# Defect formation energy and maximum gap near the Fermi level computed for tellurium vacancies in crystals that contain tellurium

The following table gives calculated values of defect formation energy and maximum gap near the Fermi level for 7 tellurium vacancies in crystals that contain tellurium. All calculations used PBEsol and were run in VASP 6.6.1.

```
crystal    crystal structure                                                defect  defect formation energy (eV)  max. gap near the Fermi level (eV)
HgCdTe2                   Cm            Te vacancy (site 5 of 6), cell of 35 atoms                         1.706                                 0.3
BaTe2                 I4/mcm                          Te vacancy, cell of 23 atoms                        -1.070                                 0.3
GeBi2Te4                   –    Te vacancy (next to 3 Bi), sheet, cell of 27 atoms                         1.217                                 0.3
Cu3TeS3Cl                R3m                          Te vacancy, cell of 31 atoms                         1.738                                 0.4
MoTeSe                     –                   Te vacancy, sheet, cell of 35 atoms                         2.042                                 1.0
MgCdTe2                  R3m  Te vacancy (next to 3 Cd and 1 Mg), cell of 27 atoms                         2.738                                 1.4
ZnBeTeSe                Pmm2                          Te vacancy, cell of 31 atoms                         2.702                                 1.5
```

The maximum gap near the Fermi level and the defect formation energy tend to rise together: where the maximum gap near the Fermi level is larger, the defect formation energy is usually higher too. Compare the Te vacancy in ZnBeTeSe and the Te vacancy in MgCdTe2: the maximum gap near the Fermi level is 1.5 eV for the Te vacancy in ZnBeTeSe and 1.4 eV for the Te vacancy in MgCdTe2, so the Te vacancy in ZnBeTeSe has the larger maximum gap near the Fermi level. Its defect formation energy, however, is lower: 2.702 eV against 2.738 eV.

The defects are neutral, and their energies refer to atoms exchanged with the pure elements.